Calculations with r2SCAN+D3(BJ) in VASP supplied the maximum atomic spin moments shown here for 7 crystals that contain neodymium. Structures used here were relaxed beforehand with PBEsol. Values of mean atomic mass follow from the formula alone.

| crystal | max. spin moment of an atom (μB) | mean atomic mass (u) |
|---|---|---|
| NdAuPb (P-3m1) | 3.274 | 183 |
| NdAuPb (P6_3/mmc) | 3.188 | 183 |
| NdAuPb (P6_3mc) | 3.039 | 183 |
| NdAlAu (P6_3/mmc) | 3.014 | 123 |
| NdAuSn (P6_3mc) | 2.997 | 153 |
| Nd2TeS2 (P-3m1) | 2.711 | 96 |
| Ba2NdSbO6 (R-3) | 0.000 | 64 |

In general, a higher mean atomic mass goes with a larger maximum atomic spin moment in this table. NdAuSn and NdAlAu run against this tendency: NdAuSn has the higher mean atomic mass of the two (153 u against 123 u), yet its maximum atomic spin moment is smaller (2.997 μB against 3.014 μB). Mean maximum atomic spin moment: 3.167 μB for the 3 crystals that contain lead, 2.180 μB for the others.